Take 11 crystals of two elements. Their bulk modulus and mean nearest-neighbour distance were worked out with PBEsol in Quantum ESPRESSO, and that is what the table shows.

```
crystal,structure,bulk modulus (GPa),mean nearest-neighbour distance (Å)
VPt2,Immm,281.55,2.67
TaCo3,Cu3Au type,272.58,2.54
CoSi,C2/m,232.30,2.30
Ta3Au,Fm-3m,216.35,2.82
Al2Os,I4/mmm,200.53,2.60
AuPd3,Cu3Au type,198.34,2.78
V3Sb,Pm-3n,191.70,2.51
PtS,P4_2/mmc,149.68,2.30
Ga4C3,R-3m,148.89,2.00
PtSi,wurtzite,106.24,2.32
CdTe,P6_422,46.21,2.84
```

VPt2 comes out with the highest bulk modulus in the table, 281.55 GPa, while CdTe has the lowest, 46.21 GPa. As far as this table goes, the mean nearest-neighbour distance and the bulk modulus have no clear connection. CoSi and PtSi have nearly the same mean nearest-neighbour distance, 2.30 Å and 2.32 Å, yet their bulk moduli are clearly apart, at 232.30 GPa and 106.24 GPa.